# Calculated lattice parameter a and density of crystals of space group P-6m2 that contain selenium

The table below lists the lattice parameter a and density of 14 crystals of space group P-6m2 that contain selenium, calculated at the vdW-DF-cx level with SIESTA. The mean atomic mass requires no calculation, as it is fixed by the chemical formula.

```
crystal     a (Å)  density (g/cm³)  mean atomic mass (u)
WSnSe4      3.508            7.549                 103.1
PtMoSe4     3.358            8.173                 101.2
NbMoTe2Se2  3.455            7.137                 100.3
ReMoSe4     3.291            8.291                  99.7
WMoSe4      3.306            7.965                  99.3
TaMoSe4     3.376            7.786                  98.8
WSeS        3.231            8.613                  98.3
TaWSe2S2    3.302            8.245                  97.8
MoSnSe4     3.521            6.460                  88.4
WSnSe2S2    3.319            6.867                  87.4
GaInSe2     3.917            5.232                  85.6
In2SeS      3.974            5.008                  85.2
ZrMoSe4     3.483            6.211                  83.8
NbWSe2S2    3.298            7.001                  83.1
```

The largest lattice parameter a in the table is found for In2SeS, at 3.974 Å, and the smallest for WSeS, at 3.231 Å. Across the table, the lattice parameter a generally runs opposite to the density: where the density is higher, the lattice parameter a is usually smaller. This trend does not hold for every pair, however. Of PtMoSe4 and NbWSe2S2, PtMoSe4 has the higher density (8.173 g/cm³ against 7.001 g/cm³), yet its lattice parameter a (3.358 Å) is larger than that of NbWSe2S2 (3.298 Å). Another case of this kind is WSnSe4, whose density of 7.549 g/cm³ exceeds the 6.867 g/cm³ of WSnSe2S2, yet whose lattice parameter a of 3.508 Å is larger than the corresponding 3.319 Å. Averaged over the 6 crystals that contain tungsten, the lattice parameter a is 3.327 Å, compared with 3.547 Å for the others.